Elastic constant C13, maximum zone-centre phonon frequency without LO shift, elastic constant C11 and density of 10 crystals of space group R3m that contain nitrogen, from SevenNet-l3i5 calculations in SevenNet.

```
crystal    C13 (GPa)  max. phonon at Γ, no LO shift (cm⁻¹)  C11 (GPa)  density (g/cm³)
ScBN2         103.60                                  1026        203              3.4
ZnGeN2         76.34                                   755        282              5.8
Y2Sc2AlN5      97.63                                   673        302              5.0
HfCrCN        133.11                                   626        383             10.1
Hf4CrCN4      170.19                                   566        369             12.2
TiWN          171.45                                   510        344             11.4
Ti2GaN        104.42                                   488        232              5.7
Ti2SiN        128.78                                   480        285              4.6
VWN           198.49                                   468        363             12.0
BaSrNF         20.65                                   390         85              5.0
```

Mostly, a crystal with a higher elastic constant C11 also has a higher elastic constant C13. An exception is ZnGeN2: its elastic constant C11 is higher than that of ScBN2 (282 GPa against 203 GPa), yet its elastic constant C13 is lower (76.34 GPa against 103.60 GPa). Of all entries, HfCrCN has the highest elastic constant C11 and BaSrNF the lowest elastic constant C11, with 383 GPa and 85 GPa.